### Computed volume per atom and lattice parameter c of crystals of space group Cmmm that contain fluorine

Below you will find volume per atom and lattice parameter c of 8 crystals of space group Cmmm that contain fluorine. The numbers come from PW91 calculations run in SIESTA. The mean atomic mass column is worked out from the formula and is not an output of the calculations.

| crystal | volume per atom (Å³) | mean atomic mass (u) | c (Å) |
|---|---|---|---|
| MgPdF4 | 12.969 | 34.5 | 3.420 |
| TaPF | 16.533 | 77.0 | 2.764 |
| Ta3O7F | 12.328 | 61.3 | 3.869 |
| CuSbF4 | 15.152 | 43.5 | 3.719 |
| VPF | 14.965 | 33.6 | 3.060 |
| Sb3O7F | 13.214 | 45.1 | 3.885 |
| Nb3O7F | 12.370 | 37.2 | 3.871 |
| NbPF | 16.633 | 47.6 | 2.751 |

Of all the crystals listed, Sb3O7F has the largest lattice parameter c (3.885 Å) and NbPF the smallest (2.751 Å). Sorting by volume per atom mostly sorts by lattice parameter c in reverse: crystals with a larger volume per atom generally show a smaller lattice parameter c. The trend breaks for Sb3O7F and Ta3O7F. With 13.214 Å³ against 12.328 Å³, the volume per atom of Sb3O7F is larger, while its lattice parameter c of 3.885 Å is larger than the 3.869 Å of Ta3O7F.